## Crystals that contain iron and their calculated net spin moment per atom and degree of spin polarisation near the Fermi level

GPAW calculations at the PBE level were carried out for 9 crystals that contain iron, and the resulting net spin moment per atom and degree of spin polarisation near the Fermi level are tabulated below. Prior to these calculations, all structures were relaxed using rev-vdW-DF2. Unlike the other values, the mean atomic mass follows from the chemical formula.

| crystal | structure | net moment per atom (μB) | mean atomic mass (u) | degree of spin polarisation (%) |
|---|---|---|---|---|
| FeCl2 | R-3m | 1.3 | 42.2 | 100 |
| TaFeSe4 | P-6m2 | 0.3 | 92.1 | 13 |
| FeCuSO | P4/nmm | 1.0 | 41.9 | 6 |
| FeNiSe2 | P-4m2 | 0.4 | 68.1 | 55 |
| FeBr2 | CdI2 type | 1.3 | 71.9 | 100 |
| FeCl2 | CdI2 type | 1.3 | 42.2 | 100 |
| TaFeTe4 | P2/m | 0.1 | 124.5 | 36 |
| FeSbSe4 | P-6m2 | 0.3 | 82.2 | 23 |
| FeCl2 | fluorite | 1.3 | 42.2 | 100 |

A mean degree of spin polarisation near the Fermi level of 100 % is found for the 3 crystals that contain chlorine, compared with 39 % for the remainder. Where the net spin moment per atom is larger, the degree of spin polarisation near the Fermi level is, as a rule, higher too. An exception is formed by FeCuSO and TaFeTe4: the net spin moment per atom of FeCuSO (1.0 μB) is larger than that of TaFeTe4 (0.1 μB), yet its degree of spin polarisation near the Fermi level (6 %) is lower than that of TaFeTe4 (36 %).